Calculated electron affinity and minimum direct gap of films that contain oxygen

Table 1 lists the electron affinity and minimum direct gap of 13 films that contain oxygen, calculated at the r2SCAN level with VASP. For the geometries, we relied on an earlier relaxation with LDA.

| crystal | crystal structure | film | electron affinity (eV) | minimum direct gap (eV) |
|---|---|---|---|---|
| GeO2(0001) | P3_121 | 5.6 Å | 5.780 | 2.553 |
| ZrHfO4(110) | I4_1/a | 3.5 Å | 2.080 | 4.255 |
| HfO2(001) | rutile | 4.8 Å | 1.796 | 3.080 |
| SiO2(001) | P4_32_12 | 12.0 Å | 3.796 | 4.468 |
| TiO2(110) | P4_2/mnm | 12.9 Å | 5.296 | 2.471 |
| Si6SbN5O3(110) | – | 14 Å, Sb at the surface | 4.333 | 1.997 |
| TiSnO4(100) | I-4m2 | 3.8 Å | 4.500 | 3.984 |
| MgZnO2(11-20) | R3m | 6.4 Å | 3.203 | 2.416 |
| MgO(001) | rock salt | 10.4 Å | 1.076 | 4.338 |
| BaSnPbO4(001) | – | 13 Å, Pb at the surface | 2.431 | 3.291 |
| SnO2(100) | I4_1/amd | 4.0 Å | 5.259 | 2.402 |
| LiNbO3(11-20) | R3c | 7.6 Å | 4.357 | 3.051 |
| SrO(110) | rock salt | 7.2 Å | 0.945 | 2.319 |

- Among the crystals listed, the largest electron affinity is found for GeO2(0001), at 5.780 eV, while SrO(110) has the smallest, at 0.945 eV.
- Within this set, the electron affinity shows no evident dependence on the minimum direct gap.
- Although their minimum direct gaps are almost equal, 3.080 eV for HfO2(001) and 3.051 eV for LiNbO3(11-20), the electron affinities differ markedly: 1.796 eV against 4.357 eV.